# Mean nearest-neighbour distance, Poisson's ratio and Young's modulus for crystals of space group Pmmm

Calculations with MACE-MPA-0 in MACE 0.3.16 supplied the mean nearest-neighbour distance, Poisson's ratio and Young's modulus shown here for 18 crystals of space group Pmmm.

| crystal | mean nearest-neighbour distance (Å) | Poisson's ratio | Young's modulus (GPa) |
|---|---|---|---|
| Ca3GeSe4 | 2.93 | 0.24 | 78.74 |
| NiIr3Si8 | 2.41 | 0.41 | 98.29 |
| BaSrCuO3 | 2.20 | 0.28 | 117.50 |
| CdCoO2 | 2.17 | 0.33 | 139.67 |
| NiCuPdSn | 2.68 | 0.32 | 144.35 |
| ZrTaSi2 | 2.66 | 0.33 | 145.24 |
| ZrNbSiGe | 2.68 | 0.32 | 147.35 |
| TiAlCoPt | 2.61 | 0.35 | 169.72 |
| CoNiCu2 | 2.49 | 0.31 | 178.87 |
| TiTaAl2 | 2.79 | 0.31 | 180.15 |
| NbVSi2 | 2.55 | 0.33 | 187.49 |
| Mn5Fe3Co4 | 2.48 | 0.19 | 203.18 |
| Ni3Pd | 2.50 | 0.32 | 204.13 |
| FeNi2Mo | 2.50 | 0.31 | 224.65 |
| Sr2MnAlO5F | 2.07 | 0.21 | 231.89 |
| FeCoPdPt | 2.68 | 0.30 | 241.08 |
| MnCoNiPt | 2.63 | 0.27 | 268.63 |
| Ta3W5 | 2.78 | 0.34 | 307.40 |

Ca3GeSe4 has the largest mean nearest-neighbour distance in the table, at 2.93 Å, and Sr2MnAlO5F the smallest, at 2.07 Å. Between Young's modulus and mean nearest-neighbour distance, the table shows no evident link.

Calculations like these say nothing about whether all the crystals can be made. Some of them exist only on paper.